**Maximum zone-centre phonon frequency without LO shift, mean nearest-neighbour distance and bulk modulus of crystals that contain silicon**

Below are maximum zone-centre phonon frequency without LO shift, mean nearest-neighbour distance and bulk modulus of 6 crystals that contain silicon. They come from PET-OMAD-S calculations run in UPET.

| crystal | structure | max. phonon at Γ, no LO shift (cm⁻¹) | mean nearest-neighbour distance (Å) | bulk modulus (GPa) |
|---|---|---|---|---|
| SrTiSi2 | Pmc2_1 | 415.5 | 2.614 | 61 |
| Y2Al3SiSn | Cm | 324.7 | 2.728 | 76 |
| Ti2Pt2SiGe | P-4m2 | 341.2 | 2.537 | 164 |
| NbMoSi4 | C2/m | 375.7 | 2.625 | 178 |
| Ta3SiB2 | P-3m1 | 657.1 | 2.313 | 191 |
| ZrHfRe2Si2 | Amm2 | 463.5 | 2.569 | 211 |

Of all entries, Y2Al3SiSn has the largest mean nearest-neighbour distance (2.728 Å). Ta3SiB2 has the smallest (2.313 Å). On the whole, the mean nearest-neighbour distance drops as the maximum zone-centre phonon frequency without LO shift rises. The tendency does not hold for SrTiSi2 and Ti2Pt2SiGe. SrTiSi2 has a higher maximum zone-centre phonon frequency without LO shift (415.5 cm⁻¹ vs. 341.2 cm⁻¹). Its mean nearest-neighbour distance is nonetheless larger (2.614 Å vs. 2.537 Å). Some of these crystals exist only on paper. Calculations like these cannot show which of them can be made.